The following table holds 10 elemental crystals together with their volume per atom and density, all calculated by me with optB86b-vdW in VASP.

```
crystal  structure  volume per atom (Å³)  density (g/cm³)
Os             hcp                 14.18             22.3
Pt             fcc                 15.41             21.0
Au             fcc                 17.50             18.7
Er             bcc                 34.43              8.1
Te            R-3m                 32.33              6.6
Sn         diamond                 35.79              5.5
Ge         diamond                 23.30              5.2
C         P6_3/mmc                  5.69              3.5
Si          P6/mmm                 15.12              3.1
Mg             hcp                 22.68              1.8
```

In this table Sn has the largest volume per atom, 35.79 Å³, and C the smallest, 5.69 Å³. In this table I find no clear relation between the volume per atom and the density. Dividing the mean atomic mass (in u) by the volume per atom (in Å³) gives the density once I multiply by 1.6605 to express it in g/cm³.